**Films that contain zinc compared by minimum direct gap, mean nearest-neighbour distance and surface energy**

This table covers 6 films that contain zinc. For each, it gives the minimum direct gap, mean nearest-neighbour distance and surface energy, calculated with PW91 in SIESTA 5.4.2.

\begin{tabular}{lrrrrr}
\hline
crystal & crystal structure & film & minimum direct gap (eV) & mean nearest-neighbour distance (Å) & surface energy (J/m²) \\
\hline
ZnCdTe2(11-20) & R3m & 9.0 Å & 1.622 & 2.7157 & 0.23 \\
ZnS2(001) & Pa-3 & 6.0 Å & 2.106 & 2.2313 & 0.24 \\
MgZnTe2(100) & Pmn2\_1 & 4.5 Å & 3.082 & 2.6675 & 0.26 \\
ZnO(10-10) & wurtzite & 11.2 Å & 1.107 & 1.9494 & 1.07 \\
MgZnO2(11-20) & R-3m & 6.0 Å & 1.072 & 2.0235 & 1.93 \\
Mg2ZnO3(001) & Immm & 4.5 Å & 0.374 & 2.1028 & 2.39 \\
\hline
\end{tabular}

Minimum direct gap and surface energy mostly run in opposite directions. A larger minimum direct gap usually comes with a lower surface energy. An exception is MgZnTe2(100). Its minimum direct gap of 3.082 eV is larger than the 1.622 eV of ZnCdTe2(11-20). Its surface energy of 0.26 J/m² is higher than the 0.23 J/m² of ZnCdTe2(11-20). The minimum direct gap is largest for MgZnTe2(100), at 3.082 eV, and smallest for Mg2ZnO3(001), at 0.374 eV.